For this exercise I calculated the density of states near the Fermi level and Fermi velocity of 10 crystals that contain iron with LDA, running Elk, and collected the results in the table below. Before these calculations, I relaxed the crystal structures with a different method, PBEsol. The formula alone fixes the mean atomic mass, so this column does not depend on the calculations.

| crystal | structure | mean atomic mass (u) | DOS within 0.2 eV of the Fermi level (states/eV per atom) | mean Fermi velocity (×10⁵ m/s) |
|---|---|---|---|---|
| TiFe | CsCl type | 52 | 0.3 | 4.49 |
| GaFeCo2 | Heusler | 61 | 0.4 | 4.80 |
| FeO | rock salt | 36 | 0.8 | 3.00 |
| GaFe2Au | Heusler | 95 | 1.0 | 2.89 |
| AlFe | CsCl type | 41 | 1.1 | 3.21 |
| FeSe | NiAs type | 67 | 1.1 | 2.56 |
| VFe | CsCl type | 53 | 1.5 | 2.60 |
| FePd | CsCl type | 81 | 1.5 | 2.61 |
| Fe3Ni | Cu3Au type | 57 | 2.1 | 2.43 |
| FeNi | CsCl type | 57 | 2.1 | 2.24 |

On the whole, Fermi velocity falls as density of states near the Fermi level rises in this table, though not in every case. Compare FePd with FeSe: with density of states near the Fermi level values of 1.5 states/eV per atom and 1.1 states/eV per atom, the density of states near the Fermi level of FePd is higher. Its Fermi velocity, however, is higher, at 2.61 ×10⁵ m/s against 2.56 ×10⁵ m/s.